# Computed distance to the site's neighbours and change in volume per atom for a set of point defects in crystals that contain aluminium

I calculated the distance to the site's neighbours and change in volume per atom of 11 point defects in crystals that contain aluminium with PET-MAD-S 1.6, using UPET 0.3.1, and the values are collected below.

```
crystal      crystal structure                                         defect  mean distance to neighbours (Å)  change in volume (%)
Al2Ru                     Fddd                                       6.25% Si                           2.6142                 -0.54
Al2CuAgTe4               I-42m                     Zn-doped, cell of 32 atoms                           2.6496                 -0.29
TiAl                    P4/mmm                                          25% B                           2.7543                 -8.21
Al3GaSb4                   R3m                     Si-doped, cell of 32 atoms                           2.4674                 -1.54
AlGa2Sb3                C222_1                                         25% Mg                           2.7712                  2.79
AlGa2As2P                   Cm  25% Cd, −1% biaxial strain in the (001) plane                           2.5473                  1.03
Al3Ag                     Cmmm                     Pd-doped, cell of 32 atoms                           2.7877                 -0.99
AlInAsP                   Pmm2                     Zn-doped, cell of 24 atoms                           2.4130                 -0.20
AlNi                 CsCl type                     Ge-doped, cell of 32 atoms                           2.4737                  0.28
AlAs                 NiAs type                     Ge-doped, cell of 48 atoms                           2.6788                  0.47
Al2Ga2InAs5                R3m                     Sn-doped, cell of 30 atoms                           2.6171                  1.94
```

The distance to the site's neighbours ranges from 2.4130 Å for Zn-doped AlInAsP to 2.7877 Å for Pd-doped Al3Ag. Across these crystals, the change in volume per atom shows no clear dependence on the distance to the site's neighbours.